# Density, lattice parameter c and mean nearest-neighbour distance of crystals of space group P2_1/c that contain silicon

We ran PET-MAD-S 1.6 calculations in UPET 0.3.1 for 6 crystals of space group P2_1/c that contain silicon, and the table gives their density, lattice parameter c and mean nearest-neighbour distance. Mean atomic masses are listed for reference. They follow from the formula alone.

| crystal | density (g/cm³) | mean atomic mass (u) | c (Å) | mean nearest-neighbour distance (Å) |
|---|---|---|---|---|
| SiGeO4 | 5.34 | 27.45 | 5.1034 | 1.7801 |
| ZnSiN2 | 4.66 | 30.37 | 5.2579 | 1.7973 |
| SnSiO4 | 5.97 | 35.13 | 5.2734 | 1.8140 |
| RhSi | 8.21 | 65.50 | 5.6020 | 2.4079 |
| TiSiGe | 5.54 | 49.53 | 6.0268 | 2.5360 |
| ZrHfSi2 | 7.82 | 81.47 | 6.4503 | 2.5694 |

The order by lattice parameter c and the order by mean nearest-neighbour distance are identical for every crystal in the table. ZrHfSi2 tops the table in lattice parameter c with 6.4503 Å, while SiGeO4 comes last with 5.1034 Å.